For each of 8 crystals that contain titanium, the table shows the effective hole mass and elastic constant C12. These are calculated values (PBE, Quantum ESPRESSO).

```json
[
  {"crystal": "TiO2", "structure": "P4_2/mnm", "hole mass (mₑ)": 3.36, "C12 (GPa)": 173},
  {"crystal": "BaTiO3", "structure": "R3m", "hole mass (mₑ)": 1.64, "C12 (GPa)": 60},
  {"crystal": "TiNiSi", "structure": "half-Heusler", "hole mass (mₑ)": 1.11, "C12 (GPa)": 104},
  {"crystal": "TiSi3C4", "structure": "P3m1", "hole mass (mₑ)": 0.72, "C12 (GPa)": 100},
  {"crystal": "Ti3Pt3SiGe2", "structure": "P3m1", "hole mass (mₑ)": 0.68, "C12 (GPa)": 114},
  {"crystal": "Ti2SnPbO6", "structure": "P4mm", "hole mass (mₑ)": 0.59, "C12 (GPa)": 33},
  {"crystal": "ZrTiPb2O6", "structure": "P4/mmm", "hole mass (mₑ)": 0.47, "C12 (GPa)": 119},
  {"crystal": "PbTiO3", "structure": "cubic perovskite", "hole mass (mₑ)": 0.45, "C12 (GPa)": 117}
]
```

The range of effective hole mass runs from 0.45 mₑ for PbTiO3 up to 3.36 mₑ for TiO2. Knowing the elastic constant C12 of a crystal in this table says little about its effective hole mass. Averaged over the 3 crystals that contain lead, the effective hole mass is 0.50 mₑ. For the others it is 1.50 mₑ.